# The band gaps of crystals that contain antimony

None of the numbers in this table were measured. They are the band gaps of 9 crystals that contain antimony, computed with MN15-L in VASP. These calculations start from structures that had already been relaxed, using r2SCAN rather than the method applied here. One column is different in kind: the mean atomic mass is simply worked out from the formula of each crystal.

```
crystal            band gap (eV)  mean atomic mass (u)
In3Sb2As (I-4m2)             0.0                110.48
In4SbAs3 (Amm2)              0.0                100.73
Al4GaSb5 (I-4)               1.3                 78.65
Ga4SbAs3 (P6_3mc)            0.9                 78.18
Ga4SbAs3 (Amm2)              0.6                 78.18
Al2InSbP2 (Imm2)             0.4                 58.75
AlSb3PN3 (P3m1)              0.0                 58.16
Al4SbAs3 (Amm2)              1.1                 56.81
Ga4SbN3 (P6_3mc)             0.0                 55.33
```

- In the series Al4SbAs3 1.1 eV, Ga4SbAs3 (Amm2) 0.6 eV, In4SbAs3 0.0 eV, only one element changes, moving down a group of the periodic table, and the band gap falls at every step.
- Knowing the band gap of a crystal here tells us little about its mean atomic mass.
- Of the crystals in the table, 3 contain indium. Their mean band gap is 0.1 eV, against 0.7 eV for the others.